In this example, VASP and PBEsol were used to calculate the band gap, mean nearest-neighbour distance and surface energy for 10 films that contain zinc, and the results are collected in the table below.

```
crystal          crystal structure    film  band gap (eV)  mean nearest-neighbour distance (Å)  surface energy (J/m²)
ZnAlPd(110)           half-Heusler  10.4 Å          0.000                                2.496                   1.20
Zn3Ni2Cu(110)               P4/mmm   5.7 Å          0.000                                2.446                   1.72
Hf2ZnRe(110)               Heusler   6.9 Å          0.000                                2.751                   2.10
ZnGaPS(11-20)                  R3m   5.7 Å          1.128                                2.300                   0.74
ZnCdSeS(010)                Pmc2_1   7.0 Å          1.758                                2.393                   0.38
Mg2Zn2Te3S(010)                 Cm   6.4 Å          1.932                                2.480                   0.34
ZnSe(10-10)                 P6_3mc   3.4 Å          2.121                                2.364                   0.33
MgZnSeS(11-20)                 R3m  10.0 Å          2.279                                2.370                   0.47
Zn2PI(11-20)                  P3m1   4.0 Å          2.838                                2.340                   0.27
ZnCl2(100)                  Pna2_1   6.4 Å          4.397                                2.243                   0.12
```

A quick scan shows that the mean nearest-neighbour distance ranges from 2.243 Å for ZnCl2(100) up to 2.751 Å for Hf2ZnRe(110). Next, compare band gap and mean nearest-neighbour distance. In this table, a larger band gap usually goes along with a smaller mean nearest-neighbour distance. Not every pair follows it. Compare MgZnSeS(11-20) and ZnGaPS(11-20): the band gap of MgZnSeS(11-20) is 2.279 eV, that of ZnGaPS(11-20) is 1.128 eV, but for the mean nearest-neighbour distance we find 2.370 Å for MgZnSeS(11-20) and 2.300 Å for ZnGaPS(11-20), so the mean nearest-neighbour distance of MgZnSeS(11-20) is larger.